Crystals that contain oxygen compared by elastic constant C13 and Poisson's ratio

For 10 crystals that contain oxygen we computed the elastic constant C13 and Poisson's ratio at the LDA level in the unnamed code. The results are given in the following table.

```
crystal             C13 (GPa)  Poisson's ratio
ScAlO3 (P6_3/mmc)      157.80           0.2862
AlGaIn2O6 (P-6m2)      147.47           0.3137
Zn5CdO6 (P3m1)         118.40           0.3913
CsRb2TaO8 (I-42m)       17.51           0.3303
NaLiTaNbO6 (R3)         77.73           0.2450
MgSnO3 (R-3)            91.74           0.2816
NbAlSiGeO8 (I-4m2)     168.59           0.3603
ZnCdO2 (P3m1)          111.54           0.4102
CuSnO2 (P4mm)           24.01           0.3338
ReMoO6 (P4/mmm)         52.56           0.2826
```

The elastic constant C13 is highest for NbAlSiGeO8 (168.59 GPa) and lowest for CsRb2TaO8 (17.51 GPa). For this set of crystals, knowing the Poisson's ratio tells us little about the elastic constant C13. For ScAlO3 the Poisson's ratio is 0.2862 and for MgSnO3 it is 0.2816, which is nearly the same. The elastic constants C13 differ clearly, though, at 157.80 GPa and 91.74 GPa. The 3 crystals that contain aluminium have a mean elastic constant C13 of 157.95 GPa, compared with 70.50 GPa for the others.